We consider 16 cobalt vacancies. Their maximum atomic spin moment, density of states near the Fermi level and outward shift of the neighbours were calculated with the unnamed code at the PBEsol level and are listed below.

| crystal | crystal structure | defect | max. spin moment of an atom (μB) | DOS within 0.4 eV of the Fermi level (states/eV per atom) | mean outward shift of neighbours (Å) |
|---|---|---|---|---|---|
| TaCo2 | R-3m | Co vacancy (site 2 of 2), +1% biaxial strain in the (111) plane, cell of 23 atoms | 0.072 | 1.43 | -0.07 |
| CoRh | WC type | Co vacancy, +2% biaxial strain in the (0001) plane, cell of 35 atoms | 1.963 | 1.29 | 0.00 |
| TaCo4Ir | F-43m | Co vacancy, cell of 23 atoms | 1.417 | 1.28 | -0.11 |
| Co3Ir | P-6m2 | Co vacancy (next to 12 Co), cell of 35 atoms | 1.764 | 1.20 | -0.01 |
| Mn2Fe2Co | I4mm | Co vacancy, cell of 24 atoms | 2.549 | 1.20 | -0.10 |
| Co5Ni4 | I4/mmm | Co vacancy (next to 6 Co and 6 Ni), cell of 26 atoms | 1.772 | 1.14 | -0.01 |
| CoNiCu | P3m1 | Co vacancy, cell of 26 atoms | 1.681 | 1.05 | -0.02 |
| AlCo2 | P-3m1 | Co vacancy (next to 8 Co), cell of 35 atoms | 1.743 | 0.99 | 0.00 |
| Co5Pd | Cm | Co vacancy (site 4 of 5), cell of 35 atoms | 1.825 | 0.98 | -0.01 |
| Fe2CoNiB2 | Fmm2 | Co vacancy, cell of 35 atoms | 1.754 | 0.91 | -0.04 |
| Mn2Co2N | Cmmm | Co vacancy, cell of 24 atoms | 2.205 | 0.87 | -0.03 |
| CoSn2 | I4/mcm | Co vacancy, cell of 23 atoms | 0.142 | 0.56 | 0.00 |
| CoS2 | Pa-3 | Co vacancy, cell of 23 atoms | 0.503 | 0.54 | 0.03 |
| CoRuSi2 | P2_1 | Co vacancy, cell of 31 atoms | 0.587 | 0.53 | -0.04 |
| CoNi2RuGe4 | Pm | Co vacancy (site 2 of 2), cell of 31 atoms | 0.003 | 0.42 | -0.06 |
| Al2Co3GeO8 | Imm2 | Co vacancy (4-fold site), cell of 27 atoms | 2.163 | 0.36 | 0.11 |

The maximum atomic spin moment is largest for the Co vacancy in Mn2Fe2Co, at 2.549 μB, and smallest for the Co vacancy in CoNi2RuGe4, at 0.003 μB. The outward shift of the neighbours does not follow the maximum atomic spin moment in any evident way here.